## Table of maximum atomic spin moments for crystals of space group R3

The following table gives calculated values for 10 crystals of space group R3: the maximum atomic spin moments, obtained with LDA in Quantum ESPRESSO 7.5. The structures used here come from an earlier relaxation with PBEsol. The mean atomic mass is not a result of the calculations. It follows directly from the chemical formula.

```
crystal     max. spin moment of an atom (μB)  mean atomic mass (u)
Li2TaOsO6                                0.6                 48.11
CdCuSn2O6                                0.6                 50.94
V2AlGaO6                                 1.0                 29.46
BaSrLaRuO6                               1.5                 56.09
Cr2AlGaO6                                2.4                 29.67
NbCr2AlSe6                               2.5                 69.77
TaCr2AlSe6                               2.5                 78.58
Fe3SbO6                                  3.3                 38.53
InFe3O6                                  3.4                 37.83
NaLiMn2Cl6                               4.3                 35.25
```

In this table, the maximum atomic spin moment and the mean atomic mass show no clear relation to each other.